The table lists the work function and surface energy of 7 films that contain titanium, calculated with PBEsol in VASP.

| crystal | crystal structure | film | work function (eV) | surface energy (J/m²) |
|---|---|---|---|---|
| HfTi2CN2(110) | I4/mmm | 8.8 Å | 3.08 | 1.405 |
| Hf4TiN5(110) | I4/mmm | 6.7 Å | 2.37 | 1.664 |
| Ti2AlSi3(010) | Amm2 | 5.4 Å | 4.43 | 2.381 |
| Ti2N(101) | I4_1/amd | 11.2 Å | 2.86 | 2.656 |
| TiIrO4(010) | P2_1/c | 4.6 Å | 6.31 | 1.506 |
| Ti4MoN5(100) | C2/m | 8.6 Å | 4.03 | 2.944 |
| TiH2(111) | fluorite | 15.2 Å | 4.26 | 1.534 |

Across these crystals, the work function does not follow the surface energy in any clear way.